### Computed Young's modulus and volume per atom for crystals of space group Cm that contain tin

Using SevenNet with SevenNet-0, I obtained the Young's modulus and volume per atom of 19 crystals of space group Cm that contain tin, listed in the table below.

```
crystal       Young's modulus (GPa)  volume per atom (Å³)
SiGeSnC3                     228.62                 13.07
HfGeSn2O8                    129.78                 13.40
ZrHfTiNi3Sn3                  90.75                 18.72
Si7Ge4Sn                      81.71                 22.56
In2Cd3SnO8                    69.36                 14.92
Si4Ge5Sn                      64.28                 23.10
Si10GeSn4C                    61.69                 22.14
NaSn2HO5                      61.63                 13.72
Si6Ge3Sn2C                    61.55                 20.93
Si2Ge2Sn                      54.41                 24.34
Ni3Sn3Bi                      53.72                 19.00
Ni3Sn2Bi2                     50.89                 19.80
MgSn4Se2S3                    48.66                 25.06
Cu3Ag6Pd3Sn4                  47.44                 17.32
Ge3SnTe3Se                    39.70                 28.64
Si5Sn7                        36.71                 28.85
SnPb2SeS2                     33.16                 27.45
Ge11Sn                        27.69                 24.80
Li2SnTe3                      15.88                 32.66
```

Crystals with a higher Young's modulus tend to have a smaller volume per atom, although the trend is not without exceptions. For Si4Ge5Sn and Cu3Ag6Pd3Sn4, the trend is reversed: Si4Ge5Sn has the higher Young's modulus of the two (64.28 GPa and 47.44 GPa), but the volume per atom of Si4Ge5Sn (23.10 Å³) is larger than that of Cu3Ag6Pd3Sn4 (17.32 Å³).